Using UPET 0.3.1 with PET-OMat-S+D3(BJ), we calculated the change in volume per atom and distance to the site's neighbours of 10 point defects in crystals that contain antimony. The results are tabulated here.

| crystal | crystal structure | defect | change in volume (%) | mean distance to neighbours (Å) |
|---|---|---|---|---|
| AlGaInSb3 | P3m1 | As-doped, cell of 24 atoms | -1.7 | 2.5439 |
| ScSbTe2Se | R3m | 25% P | -2.5 | 2.5559 |
| BiSbTe3 | R-3m | 16.7% P | -8.2 | 2.7344 |
| Bi3SbTe6 | P1 | P-doped, cell of 30 atoms | -2.1 | 2.7588 |
| YPtSb | half-Heusler | Sn-doped, cell of 24 atoms | 0.1 | 2.8243 |
| BiSb3Te3Se3 | P1 | As-doped, cell of 30 atoms | -1.1 | 2.8863 |
| Sb4Te3Se3 | Pm | Ge-doped, cell of 40 atoms | -0.8 | 2.9323 |
| Sb2SeSI2 | P2_1/m | 25% Pb | 0.5 | 3.0701 |
| BiSb3Te6 | P1 | Cl-doped, cell of 30 atoms | -1.2 | 3.1920 |
| NaMgSb | P4/nmm | Sc-doped, cell of 24 atoms | 0.9 | 3.2326 |

A larger change in volume per atom mostly goes with a larger distance to the site's neighbours, though not in every case. An exception is Sn-doped YPtSb, whose change in volume per atom of 0.1 % exceeds that of Cl-doped BiSb3Te6 (-1.2 %), yet whose distance to the site's neighbours (2.8243 Å) is smaller than that of Cl-doped BiSb3Te6 (3.1920 Å). With 0.9 %, the change in volume per atom of Sc-doped NaMgSb is the largest in the set. At the other end, BiSbTe3 with 16.7% P has -8.2 %. A mean change in volume per atom of -2.6 % is found for the 6 crystals that contain tellurium. The remaining crystals average 0.0 %.